Calculations with r2SCAN in VASP gave the effective electron mass and minimum direct gap of 7 crystals that contain oxygen. The table shows the results. These calculations start from structures relaxed beforehand with PBEsol. The mean atomic mass comes from the chemical formula, not from the calculations.

```
crystal	mean atomic mass (u)	electron mass (mₑ)	minimum direct gap (eV)
Li2WPbO6 (P4/m)	50.09	0.21	0.52
RbGaO2 (Fd-3m)	46.80	0.33	3.32
BaCaZr2O6 (Pmm2)	45.59	0.68	4.14
ZrHfTi2O8 (I-4)	41.12	5.18	3.76
ZrO2 (P4_2/nmc)	41.07	0.81	4.70
Al2GaInO6 (P-3m1)	33.45	0.30	3.49
Si2GeSnO8 (P1)	31.29	0.67	3.80
```

The effective electron mass ranges from 0.21 mₑ for Li2WPbO6 to 5.18 mₑ for ZrHfTi2O8. There is a trend between the effective electron mass and the minimum direct gap. Crystals with a larger effective electron mass mostly show a larger minimum direct gap.

An exception is ZrHfTi2O8. Its effective electron mass of 5.18 mₑ is larger than the 0.68 mₑ of BaCaZr2O6. Its minimum direct gap of 3.76 eV is smaller than the 4.14 eV of BaCaZr2O6. A mean effective electron mass of 2.22 mₑ holds for the 3 crystals that contain zirconium. The other crystals have a mean effective electron mass of 0.38 mₑ.